This entry records ionisation energy and band gap of 6 sheets that contain chlorine. The values were calculated with PBEsol+D3(BJ), using GPAW.

```
crystal	form	ionisation energy (eV)	band gap (eV)
Ga2NCl	single layer	5.759	2.295
BiCl3	single layer	7.605	3.358
Al2NCl	single layer	5.360	2.400
BeCl2	2 layers	7.494	5.760
CdCl2	single layer	7.846	4.021
In2NCl	single layer	5.577	1.181
```

Where the band gap was larger, the ionisation energy was mostly higher too. Al2NCl and Ga2NCl did not fit the tendency. Al2NCl had the larger band gap, 2.400 eV against 2.295 eV, and still the lower ionisation energy, 5.360 eV against 5.759 eV. The ionisation energy ranged from 5.360 eV for Al2NCl to 7.846 eV for CdCl2. Of the crystals listed, 3 contain nitrogen. Their mean ionisation energy was 5.565 eV, that of the others 7.648 eV.